Calculated maximum atomic spin moment and density of states near the Fermi level of point defects in crystals that contain platinum

Here we collect 12 point defects in crystals that contain platinum and their maximum atomic spin moment and density of states near the Fermi level. Every value was calculated with r2SCAN, using VASP 6.6.1. The crystal structures had been relaxed with PBEsol before these calculations.

| crystal | crystal structure | defect | max. spin moment of an atom (μB) | DOS within 0.4 eV of the Fermi level (states/eV per atom) |
|---|---|---|---|---|
| Fe6PdPt | P4/mmm | 16.7% Ru | 2.98 | 0.96 |
| Fe5CoNi2Pt2 | Pmm2 | 20% Cu | 3.19 | 0.62 |
| Sc2MnPt9 | P4/mmm | N interstitial, cell of 25 atoms | 4.07 | 0.57 |
| CoCuPt | P3m1 | 25% Ag | 2.03 | 0.71 |
| MnPt3 | Cu3Au type | Ni-doped, cell of 32 atoms | 3.98 | 0.65 |
| Al3NiPtRh | P4mm | 16.7% Fe | 3.21 | 0.43 |
| CoCuPt2 | Pmmm | 25% Pd | 2.19 | 0.60 |
| FeNiPt2 | P4/mmm | 12.5% Co | 3.41 | 0.64 |
| CrPt | P4/mmm | Pt-on-Cr antisite, cell of 32 atoms | 2.86 | 1.04 |
| Nb3Pt | Pm-3n | 25% Fe | 2.46 | 0.83 |
| AlPt | P2_13 | Fe-doped, cell of 32 atoms | 2.17 | 0.26 |
| VPt3 | Cu3Au type | 25% Ti | 1.70 | 0.75 |

The Pt-on-Cr antisite in CrPt comes out with the highest density of states near the Fermi level, at 1.04 states/eV per atom, while Fe-doped AlPt has the lowest density of states near the Fermi level, at 0.26 states/eV per atom. For these crystals, knowing the maximum atomic spin moment tells you little about the density of states near the Fermi level. CoCuPt2 with 25% Pd and Fe-doped AlPt are a good example that a similar maximum atomic spin moment does not mean a similar density of states near the Fermi level: 2.19 μB and 2.17 μB, but 0.60 states/eV per atom and 0.26 states/eV per atom.